**Computed distance to the site's neighbours and substitution energy of point defects in crystals that contain tin**

PBE+D3(BJ) calculations in VASP 6.6.1 supplied the distance to the site's neighbours and substitution energy of the 11 point defects in crystals that contain tin in the following table.

| crystal | crystal structure | defect | mean distance to neighbours (Å) | substitution energy (eV) |
|---|---|---|---|---|
| ZrSnSe4 | P2/m | Nb-doped, cell of 24 atoms | 2.6035 | -1.472 |
| Sn3Se2S4 | P-3m1 | Nb-doped, cell of 36 atoms | 2.4952 | -1.014 |
| TiSn2S6 | C2/m | Al-doped, cell of 27 atoms | 2.4365 | -0.938 |
| PtSn3Se8 | P2/m | Nb-doped, cell of 24 atoms | 2.6021 | -0.820 |
| ZrSnS4 | P2/m | Br-doped, cell of 24 atoms | 2.8592 | -0.786 |
| TiSnSeS3 | P3m1 | Br-doped, cell of 24 atoms | 2.6849 | -0.666 |
| SnS2 | P6_3mc | Br-doped, cell of 24 atoms | 2.8635 | -0.021 |
| Sn3Se4S2 | P3m1 | Sb-doped, cell of 36 atoms | 2.7554 | 0.695 |
| TiSnSe4 | P-3m1 | Nb-doped, +1% biaxial strain in the (0001) plane, cell of 24 atoms | 2.6276 | 1.004 |
| SnSeS | Cm | P-doped, cell of 24 atoms | 2.6077 | 1.749 |
| WSnSeS3 | P3m1 | Bi-doped, −1% biaxial strain in the (0001) plane, cell of 24 atoms | 2.8872 | 2.006 |

Sorting the table by substitution energy shows the distance to the site's neighbours increasing for the most part. The tendency fails for P-doped SnSeS relative to Br-doped ZrSnS4: the substitution energy is higher for P-doped SnSeS (1.749 eV, as against -0.786 eV), whereas the distance to the site's neighbours is smaller (2.6077 Å, as against 2.8592 Å). Of the crystals in the table, Bi-doped WSnSeS3 has the highest substitution energy, at 2.006 eV, and Nb-doped ZrSnSe4 the lowest, at -1.472 eV. The defects are neutral, and their energies refer to atoms exchanged with the pure elements.